### Calculated extinction coefficient at 193 nm and refractive index at 193 nm of crystals that contain lead

The table below lists the extinction coefficient at 193 nm and refractive index at 193 nm of 21 crystals that contain lead, as calculated with PBEsol in GPAW 26.7.0. The column of mean atomic mass followed from the formula alone and was not part of the calculated results.

```
crystal            structure  extinction coefficient at 193 nm  mean atomic mass (u)  refractive index at 193 nm
Ti2SnPbO6               I4mm                             2.009                 51.76                         2.4
PbTiO3      cubic perovskite                             2.353                 60.61                         2.3
ZrTiPb2O6             P4/mmm                             1.980                 64.95                         2.2
HfSnPb2O6             P4/mmm                             2.125                 80.76                         2.1
PbO2                  rutile                             0.778                 79.73                         2.1
ZrSnPb2O6             P4/mmm                             2.109                 72.03                         2.0
TaFePb2O6             P4/mmm                             1.940                 74.72                         2.0
Ba3PbO4                 Amm2                             0.823                 85.40                         1.9
Ba2PdPbO4             I4/mmm                             0.934                 81.53                         1.9
TaAlPb2O6             P4/mmm                             2.049                 71.83                         1.8
SiPb6O8                F-43m                             1.454                 93.29                         1.5
PdPb3O4               I4/mmm                             2.102                 99.00                         1.4
MgPbP2                 I-42d                             2.349                 73.36                         1.4
IrPb               NiAs type                             2.142                199.71                         1.1
Zn3PbSe4               Pm-3m                             1.864                 89.90                         1.1
CdPbP2                 P-4m2                             2.357                 95.39                         1.1
ZnPb3Se4               Pm-3m                             1.535                125.36                         1.1
PbSe               rock salt                             1.338                143.09                         1.1
ZnBePb2As4             I-42m                             2.202                 98.56                         1.0
GePbP2                 I-42d                             2.365                 85.44                         0.9
PbSe2                   Pbcn                             1.694                121.71                         0.8
```

No clear relation between the refractive index at 193 nm and the extinction coefficient at 193 nm was apparent in this table.